I used CP2K with optB88-vdW to calculate the band gap, density and mean nearest-neighbour distance of 11 crystals of three elements, and the table lists the results. The mean atomic mass is fixed by the formula of each crystal and is therefore not a calculated result.

```
crystal         band gap (eV)  density (g/cm³)  mean nearest-neighbour distance (Å)  mean atomic mass (u)
NaHF2 (R-3m)              6.8             2.12                                1.446                  15.5
AlB5N6 (Amm2)             2.6             2.29                                1.477                  13.8
SnPO3 (C2/m)              1.8             3.95                                1.710                  39.5
CuScO2 (R-3m)             2.1             4.50                                1.923                  35.1
Si2Ge9Sn (Cm)             0.0             4.69                                2.483                  69.0
SiGeO4 (Cmmm)             2.6             5.13                                1.824                  27.5
ZrPtS4 (P3m1)             0.5             5.35                                2.500                  69.1
HfMoS4 (Cm)               0.0             5.60                                2.471                  67.1
Pb2SeS (R-3m)             0.5             7.45                                3.063                 131.4
Hf3SiO8 (Immm)            2.8             8.46                                1.919                  57.6
ZrHf3C4 (Cmmm)            0.0            11.04                                2.325                  84.3
```

The 3 crystals that contain sulfur have a mean band gap of 0.3 eV, and the others one of 2.3 eV. Crystals with a higher mean atomic mass mostly have a smaller band gap. The tendency does not hold for Pb2SeS and Si2Ge9Sn. The mean atomic mass is 131.4 u for Pb2SeS and 69.0 u for Si2Ge9Sn, so it is higher for Pb2SeS, whereas the band gap of Pb2SeS (0.5 eV) is larger than that of Si2Ge9Sn (0.0 eV).